Table of gap between filled and empty levels, change in volume per atom and distance to the site's neighbours for point defects in crystals that contain magnesium

Listed here are 10 point defects in crystals that contain magnesium with their gap between filled and empty levels, change in volume per atom and distance to the site's neighbours, calculated at the HSE06 level using the unnamed code.

| crystal | crystal structure | defect | gap between filled and empty levels (eV) | change in volume (%) | mean distance to neighbours (Å) |
|---|---|---|---|---|---|
| MgSnAsP | I2_12_12_1 | Te-doped, cell of 32 atoms | 0.0 | 1.83 | 2.83 |
| Mg2Zn2Hg3Te7 | Cm | 4.76% Sb | 0.0 | -0.18 | 2.72 |
| Mg2CdSe3 | Cc | 5.56% As | 1.0 | 0.35 | 2.65 |
| BaMgF4 | Cmc2_1 | 6.25% Cl | 7.8 | 6.17 | 2.36 |
| Mg2C | antifluorite | 2.5% Se | 1.2 | 1.91 | 2.35 |
| MgSiO3 | Pnma | Se-doped, cell of 40 atoms | 5.5 | 6.34 | 2.28 |
| MgAl2O4 | Cmcm | 4.17% S | 6.1 | 4.53 | 2.19 |
| MgGeN2 | Pna2_1 | In-doped, cell of 32 atoms | 0.6 | 2.88 | 2.11 |
| MgBi2O6 | P4_2/mnm | Ti-doped, cell of 36 atoms | 0.0 | -1.75 | 1.97 |
| MgSiN2 | Pna2_1 | F-doped, cell of 32 atoms | 3.9 | 1.30 | 1.87 |

The table shows a general trend of larger changes in volume per atom in crystals with larger gaps between filled and empty levels. F-doped MgSiN2 does not fit this tendency: its gap between filled and empty levels is larger than that of In-doped MgGeN2 (3.9 eV against 0.6 eV), yet its change in volume per atom is smaller (1.30 % against 2.88 %). The change in volume per atom ranges from -1.75 % for Ti-doped MgBi2O6 to 6.34 % for Se-doped MgSiO3.